Effective hole mass, effective electron mass and minimum direct gap in crystals that contain tellurium, calculated values

The table lists the effective hole mass, effective electron mass and minimum direct gap of 11 crystals that contain tellurium, calculated with LDA in GPAW. The crystal structures were relaxed with PBEsol beforehand. No calculation is needed for the mean atomic mass, which the formula fixes. These calculations say nothing about whether every crystal listed can be made, and some are known only on paper.

| crystal | structure | mean atomic mass (u) | hole mass (mₑ) | electron mass (mₑ) | minimum direct gap (eV) |
|---|---|---|---|---|---|
| Mg7CdTe2S6 | P3m1 | 45.6 | 0.5 | 0.24 | 0.60 |
| Li2Te | antifluorite | 47.2 | 0.4 | 0.35 | 3.15 |
| CdTeO4 | Pmn2_1 | 50.7 | 2.0 | 0.24 | 1.05 |
| Cs2TeCl6 | Fm-3m | 67.3 | 2.0 | 0.58 | 2.70 |
| Cd6TeSe3S2 | P31m | 91.9 | 0.2 | 0.06 | 0.60 |
| MgCd5TeSe5 | Cm | 92.4 | 0.2 | 0.06 | 0.45 |
| ZnBeCdTe3 | P3m1 | 94.9 | 0.2 | 0.10 | 1.05 |
| MgAg2SiTe4 | I-4 | 97.3 | 0.2 | 0.09 | 0.72 |
| AlInCu2Te4 | I-4 | 97.4 | 0.1 | 0.05 | 0.43 |
| Zn2BeHgTe4 | C2 | 106.3 | 0.2 | 0.08 | 0.87 |
| AlCd2AgTe4 | I-42m | 108.8 | 0.2 | 0.07 | 0.73 |

In most cases, a crystal with a larger minimum direct gap also has a larger effective electron mass. Compared with Mg7CdTe2S6, Zn2BeHgTe4 has the larger minimum direct gap (0.87 eV against 0.60 eV) and still the smaller effective electron mass (0.08 mₑ against 0.24 mₑ). Li2Te has the largest minimum direct gap in the table (3.15 eV). The smallest belongs to AlInCu2Te4 (0.43 eV). A mean minimum direct gap of 0.75 eV holds for the 6 crystals that contain cadmium, and one of 1.57 eV for the others.